For 7 crystals that contain oxygen I calculated the formation energy and maximum atomic spin moment with PBE+U in VASP. The results are in the table that follows. The column with the mean atomic mass comes from the formula alone. I cannot judge from these calculations whether each of these crystals can be made. Some exist only as calculated structures on paper.

| crystal | structure | formation energy (eV/atom) | max. spin moment of an atom (μB) | mean atomic mass (u) |
|---|---|---|---|---|
| Lu3VAl5O14 | P321 | -3.495 | 1.02 | 41 |
| Ba5Ti4VO15 | Cmmm | -3.382 | 1.10 | 47 |
| Sr3CaMn2O8 | P4mm | -2.711 | 3.01 | 39 |
| Ca3Fe2W2O12 | Pm | -2.537 | 4.32 | 42 |
| V3InO8 | Pnnm | -2.326 | 1.86 | 33 |
| Ca3MnOs2O9 | Cmcm | -2.269 | 4.41 | 47 |
| MnCrO4 | Cmcm | -1.882 | 4.55 | 28 |

In general, a larger maximum atomic spin moment goes with a higher formation energy in this set, with some exceptions. I find that Sr3CaMn2O8 and V3InO8 break the tendency. Sr3CaMn2O8 has the larger maximum atomic spin moment (3.01 μB to 1.86 μB), while its formation energy, -2.711 eV/atom, is lower than that of V3InO8, -2.326 eV/atom. Averaged over the 3 crystals that contain vanadium, the maximum atomic spin moment is 1.33 μB, against 4.07 μB for the rest. Of all entries, MnCrO4 shows the largest maximum atomic spin moment (4.55 μB), while Lu3VAl5O14 shows the smallest maximum atomic spin moment (1.02 μB).